## A table of net spin moments per atom for crystals that contain zirconium

We calculated the net spin moments per atom of 8 crystals that contain zirconium with revTPSS, using VASP. The table shows the results. The crystal structures had been relaxed with PBE before these calculations. The mean atomic mass is taken from the formula, so it is not an output of the calculations.

| crystal | mean atomic mass (u) | net moment per atom (μB) |
|---|---|---|
| Zr2GaFe3 (P6_3/mmc) | 70.0 | 0.63 |
| Sr2ZrRuO6 (Pmna) | 46.4 | 0.20 |
| ZrFe3Mo3Ge6 (Cmm2) | 75.6 | 0.56 |
| Zr3Mn3Sn2 (P-6m2) | 84.5 | 1.25 |
| ZrRuPb2O6 (P4/mmm) | 70.3 | 0.21 |
| ZrCrN2 (P4/mmm) | 42.8 | 0.72 |
| ZrCo (CsCl type) | 75.1 | 0.49 |
| Zr2VIr3Si3 (Amm2) | 99.4 | 0.17 |

Zr3Mn3Sn2 has the largest net spin moment per atom in the table, 1.25 μB, and Zr2VIr3Si3 has the smallest, 0.17 μB. No clear connection between the net spin moment per atom and the mean atomic mass can be seen in this table. These calculations do not show whether all of these crystals can be made, and some of them exist only on paper.